The table lists 17 crystals that contain aluminium. For each, it gives the band gap and effective electron mass. The values were calculated with PBE+D3(BJ) in CP2K. Before these calculations, the structures were relaxed with PBE.

```
crystal       structure  band gap (eV)  electron mass (mₑ)
GaAl3N4              Pm            3.4               0.274
AlB2N3             Imm2            3.1               0.406
Li4AlGa2InO8         C2            2.8               0.428
CdAl2O4          spinel            2.7               0.294
AlInO3              R3c            2.3               0.273
Zn2Al3InO8           Cm            2.1               0.284
AlGa5N6              Cm            2.1               0.185
Al2GaAsN2          P2_1            2.0               0.180
AlGaInP3             Cc            1.5               0.117
Al3Ga2As3P2          Cm            1.5               0.257
Al5BP6               Cm            1.1               0.399
Al3In2As3P2          Cm            1.1               0.085
AlIn4P5             I-4            0.9               0.072
Al3In2As5            C2            0.8               0.059
Al4SbAs3          P-43m            0.7               0.130
Al2Ga6P7N            Pm            0.7               0.145
Al4Sb2AsP         P-42m            0.7               0.140
```

A larger effective electron mass generally went with a larger band gap. This was a tendency, not a strict rule. Compare Al5BP6 with AlGa5N6. The effective electron mass of Al5BP6 was 0.399 mₑ, that of AlGa5N6 was 0.185 mₑ. The band gap came to 1.1 eV and 2.1 eV. So the band gap of Al5BP6 was smaller, against the tendency. Likewise, Al2Ga6P7N did not follow the pattern when set against Al3In2As3P2. Its effective electron mass was larger: 0.145 mₑ compared with 0.085 mₑ. Its band gap was nevertheless smaller: 0.7 eV compared with 1.1 eV. The mean band gap was 1.1 eV for the 7 crystals that contain phosphorus. It was 2.2 eV for all other crystals. By effective electron mass, GaAl3N4 and AlInO3 were almost twins, with 0.274 mₑ and 0.273 mₑ. By band gap they were not, with 3.4 eV and 2.3 eV.